### Computed density, mean nearest-neighbour distance and minimum direct gap of crystals of space group Im-3

For 9 crystals of space group Im-3 we compute the density, mean nearest-neighbour distance and minimum direct gap with PBEsol in VASP. The table gives the values. The column for the mean atomic mass follows from each formula and needs no calculation.

```json
[
  {"crystal": "IrSb3", "density (g/cm³)": 9.27, "mean atomic mass (u)": 139, "mean nearest-neighbour distance (Å)": 2.62, "minimum direct gap (eV)": 0.17},
  {"crystal": "CeRu4Sb12", "density (g/cm³)": 8.42, "mean atomic mass (u)": 118, "mean nearest-neighbour distance (Å)": 2.65, "minimum direct gap (eV)": 0.23},
  {"crystal": "CoSb3", "density (g/cm³)": 7.77, "mean atomic mass (u)": 106, "mean nearest-neighbour distance (Å)": 2.50, "minimum direct gap (eV)": 0.27},
  {"crystal": "Hf4Cd3SnO12", "density (g/cm³)": 8.93, "mean atomic mass (u)": 68, "mean nearest-neighbour distance (Å)": 2.14, "minimum direct gap (eV)": 3.52},
  {"crystal": "Hf4Zn3SnO12", "density (g/cm³)": 8.62, "mean atomic mass (u)": 61, "mean nearest-neighbour distance (Å)": 2.08, "minimum direct gap (eV)": 3.66},
  {"crystal": "WO3", "density (g/cm³)": 6.97, "mean atomic mass (u)": 58, "mean nearest-neighbour distance (Å)": 1.90, "minimum direct gap (eV)": 0.46},
  {"crystal": "Mg3Hf4SnO12", "density (g/cm³)": 7.74, "mean atomic mass (u)": 55, "mean nearest-neighbour distance (Å)": 2.09, "minimum direct gap (eV)": 3.99},
  {"crystal": "Zr4Zn3SnO12", "density (g/cm³)": 6.02, "mean atomic mass (u)": 44, "mean nearest-neighbour distance (Å)": 2.08, "minimum direct gap (eV)": 3.47},
  {"crystal": "Ti4Zn3SnO12", "density (g/cm³)": 5.58, "mean atomic mass (u)": 35, "mean nearest-neighbour distance (Å)": 2.01, "minimum direct gap (eV)": 1.28}
]
```

The table shows a tendency for the mean nearest-neighbour distance to increase with the mean atomic mass. WO3 departs from this tendency. Its mean atomic mass is higher than that of Zr4Zn3SnO12 (58 u against 44 u), but its mean nearest-neighbour distance is smaller (1.90 Å against 2.08 Å).